Each of the 12 silicon interstitials in the table has its maximum shift of a host atom and defect formation energy from a calculation with MACE-MPA-0, run in MACE.

```
crystal      crystal structure                             defect  max. shift of a host atom (Å)  defect formation energy (eV)
Si2N2O                  Cmc2_1  Si interstitial, cell of 41 atoms                          0.353                          4.31
Ti3Ta3Si2C4               P3m1  Si interstitial, cell of 49 atoms                          0.830                          1.29
Zn4SiGeO8                  I-4  Si interstitial, cell of 29 atoms                          1.531                          2.74
Si7Ge                     Amm2  Si interstitial, cell of 33 atoms                          0.082                          2.85
Si5Ge                     C2/m  Si interstitial, cell of 25 atoms                          1.392                          3.32
Si5Ge2Sn                   R3m  Si interstitial, cell of 33 atoms                          0.067                          2.55
SiGe3                     C2/m  Si interstitial, cell of 33 atoms                          1.637                          3.12
Si                        Cmcm  Si interstitial, cell of 37 atoms                          2.656                          1.46
Co2NiSi6                I4/mmm  Si interstitial, cell of 46 atoms                          1.988                          2.83
Co4NiSi10                 C2/m  Si interstitial, cell of 46 atoms                          2.249                          3.17
CoNi3Si8                  Cmmm  Si interstitial, cell of 25 atoms                          0.268                          4.12
Si4Ge                      R3m  Si interstitial, cell of 31 atoms                          0.070                          2.83
```

The Si interstitial in Si has the largest maximum shift of a host atom in the table, 2.656 Å, and the Si interstitial in Si5Ge2Sn has the smallest, at 0.067 Å. For these crystals, the maximum shift of a host atom and the defect formation energy appear unrelated.